This table gives the ionisation energy, mean nearest-neighbour distance, band gap and electron affinity of 14 films with (11-20) faces. The values come from LDA calculations run in CP2K.

```
crystal             crystal structure                    film  ionisation energy (eV)  mean nearest-neighbour distance (Å)  band gap (eV)  electron affinity (eV)
CdZnS2(11-20)                     R3m                   9.8 Å                   6.108                                 2.34          1.854                   4.254
AgBr(11-20)                  wurtzite                   4.4 Å                   6.081                                 2.56          2.030                   4.051
Ga2AsP(11-20)                    P3m1                   3.9 Å                   5.743                                 2.30          1.790                   3.952
InAgSe2(11-20)                   P3m1                   8.6 Å                   5.625                                 2.54          0.771                   4.853
CuCl(11-20)                  wurtzite                   5.6 Å                   5.598                                 2.23          2.013                   3.585
Cd2TeSe(11-20)                    R3m                   8.9 Å                   5.561                                 2.63          1.329                   4.231
ZnHgSe2(11-20)                    R3m                   6.2 Å                   5.557                                 2.44          1.197                   4.359
Cd2HgTe2Se(11-20)                P3m1                   4.5 Å                   5.462                                 2.65          1.811                   3.651
Al5Ga3B2N10(11-20)                  –   8 Å, B at the surface                   5.447                                 1.73          2.158                   3.289
Al2PN(11-20)                     P3m1                   6.9 Å                   5.396                                 1.95          1.568                   3.828
HgZnTe2(11-20)                    R3m                   4.4 Å                   5.327                                 2.60          1.812                   3.514
GeTe(11-20)                         –  8 Å, Ge at the surface                   5.096                                 2.76          0.790                   4.306
AlGaSbAs(11-20)                   R3m                   8.3 Å                   5.009                                 2.47          0.810                   4.200
KScO2(11-20)                     R-3m                   8.0 Å                   4.001                                 2.17          2.623                   1.379
```

The band gap mostly falls as the electron affinity rises. Crystals with a larger electron affinity usually show a smaller band gap. Against the trend, the band gap of CdZnS2(11-20) is larger than that of Al2PN(11-20), at 1.854 eV against 1.568 eV. This holds although the electron affinity of CdZnS2(11-20) is larger, at 4.254 eV against 3.828 eV.